The table lists the minimum direct gap, density and mean nearest-neighbour distance of 7 crystals that contain bismuth, calculated with PBE in VASP 6.6.1.

| crystal | structure | minimum direct gap (eV) | density (g/cm³) | mean nearest-neighbour distance (Å) |
|---|---|---|---|---|
| Li6BiP | P-6m2 | 1.117 | 3.3 | 2.5557 |
| Cs3Bi | Fm-3m | 0.535 | 4.7 | 4.1213 |
| Ba2TaBiS6 | R-3 | 1.102 | 5.3 | 2.6256 |
| LaSc2BiO6 | P4/mmm | 1.855 | 6.5 | 2.2036 |
| LaBi2BrO4 | P4/mmm | 1.711 | 7.6 | 2.4659 |
| LuAl2BiO6 | P4/mmm | 2.996 | 8.5 | 2.0186 |
| TaPb2BiO6 | I4/m | 1.942 | 9.7 | 2.1686 |

Cs3Bi has the largest mean nearest-neighbour distance, 4.1213 Å, while LuAl2BiO6 has the smallest, 2.0186 Å. The sequence of crystals by minimum direct gap runs exactly opposite to their sequence by mean nearest-neighbour distance.